# Computed band gaps of crystals that contain germanium

Here we turn to 18 crystals that contain germanium. Their band gaps, as listed in the table, come from calculations with LAK performed in VASP 6.6.1. Geometries were taken from an earlier relaxation with r2SCAN. Only the mean atomic mass is independent of the calculations. It is obtained from the formula of each crystal.

```json
[
  {"crystal": "Si2GeO6 (C222)", "mean atomic mass (u)": 24.98, "band gap (eV)": 5.3},
  {"crystal": "Al4GeO8 (C2/m)", "mean atomic mass (u)": 23.73, "band gap (eV)": 5.0},
  {"crystal": "GeO2 (P6_3/mmc)", "mean atomic mass (u)": 34.88, "band gap (eV)": 4.0},
  {"crystal": "Mg2Zn2SiGeO8 (Cm)", "mean atomic mass (u)": 29.15, "band gap (eV)": 3.0},
  {"crystal": "ZrTiGe2O6 (I4mm)", "mean atomic mass (u)": 38.03, "band gap (eV)": 2.0},
  {"crystal": "GeP2H5CI3 (Amm2)", "mean atomic mass (u)": 44.36, "band gap (eV)": 1.3},
  {"crystal": "Si5GeP8 (Cc)", "mean atomic mass (u)": 32.92, "band gap (eV)": 1.1},
  {"crystal": "SiGe8Sn (Cm)", "mean atomic mass (u)": 72.78, "band gap (eV)": 0.6},
  {"crystal": "GeTe (R3m)", "mean atomic mass (u)": 100.11, "band gap (eV)": 0.5},
  {"crystal": "SiGe5P8 (Pm)", "mean atomic mass (u)": 45.64, "band gap (eV)": 0.3},
  {"crystal": "CaAgGe (P-62m)", "mean atomic mass (u)": 73.53, "band gap (eV)": 0.0},
  {"crystal": "SiGe5Pb4 (Imm2)", "mean atomic mass (u)": 122.00, "band gap (eV)": 0.0},
  {"crystal": "GePb4C3 (Amm2)", "mean atomic mass (u)": 117.18, "band gap (eV)": 0.0},
  {"crystal": "LaAlGe (P4/nmm)", "mean atomic mass (u)": 79.51, "band gap (eV)": 0.0},
  {"crystal": "Ir3Ge7 (Im-3m)", "mean atomic mass (u)": 108.51, "band gap (eV)": 0.0},
  {"crystal": "Ni3Si2Ge (Pmm2)", "mean atomic mass (u)": 50.81, "band gap (eV)": 0.0},
  {"crystal": "TiTaVGe3 (Imm2)", "mean atomic mass (u)": 82.94, "band gap (eV)": 0.0},
  {"crystal": "Ni8SiGe3 (P-6m2)", "mean atomic mass (u)": 59.63, "band gap (eV)": 0.0}
]
```

The table shows a general tendency for the mean atomic mass to decrease with increasing band gap, even if individual crystals depart from it. The tendency is not without exceptions. Thus GeTe has a larger band gap than Ni3Si2Ge (0.5 eV against 0.0 eV), yet its mean atomic mass is higher: 100.11 u compared with 50.81 u. Of the crystals listed, 5 contain oxygen. Their mean band gap is 3.9 eV, against 0.3 eV for the remainder.